**Substitution energy, density of states near the Fermi level and distance to the site's neighbours of point defects in crystals that contain molybdenum**

Listed below are the substitution energy, density of states near the Fermi level and distance to the site's neighbours of 11 point defects in crystals that contain molybdenum. All values were calculated with PBE using VASP 6.6.1.

| crystal | crystal structure | defect | substitution energy (eV) | DOS within 0.4 eV of the Fermi level (states/eV per atom) | mean distance to neighbours (Å) |
|---|---|---|---|---|---|
| ZrMo2 | cubic Laves | Y-doped, cell of 24 atoms | 0.805 | 0.68 | 3.22 |
| ScTaMo4 | F-43m | Pb-doped, cell of 24 atoms | 1.742 | 0.68 | 3.19 |
| Ti3Al2MoN2 | P3m1 | B-doped, cell of 32 atoms | 2.654 | 0.50 | 2.14 |
| MoSiC2 | P3m1 | B-doped, cell of 32 atoms | 1.915 | 0.42 | 1.76 |
| MoN | P6_3mc | Ru-doped, cell of 32 atoms | 1.859 | 0.40 | 2.22 |
| MoP | WC type | S-doped, −0.8% biaxial strain in the (0001) plane, cell of 36 atoms | 0.643 | 0.38 | 2.45 |
| MoB2 | P6_3/mmc | N-doped, cell of 48 atoms | 4.326 | 0.35 | 1.65 |
| Al5CuWMo | P4/mmm | Pt-doped, cell of 32 atoms | −0.073 | 0.29 | 2.74 |
| TaMoN | P4/nmm | C-doped, cell of 24 atoms | 0.866 | 0.29 | 2.20 |
| TaPt4MoSi6 | Pm | Ga-doped, cell of 24 atoms | 0.272 | 0.26 | 2.66 |
| W2MoSi6 | C2/m | As-doped, cell of 27 atoms | 1.176 | 0.17 | 2.67 |

N-doped MoB2 has the highest substitution energy of the table, 4.326 eV, and Pt-doped Al5CuWMo the lowest, −0.073 eV. Crystals with a higher substitution energy tend to have a smaller distance to the site's neighbours. An exception is Pb-doped ScTaMo4: its substitution energy is higher than that of S-doped MoP (1.742 eV against 0.643 eV), yet its distance to the site's neighbours is larger (3.19 Å against 2.45 Å).

With atoms exchanged with the pure elements as reference, the energies of the neutral defects are given.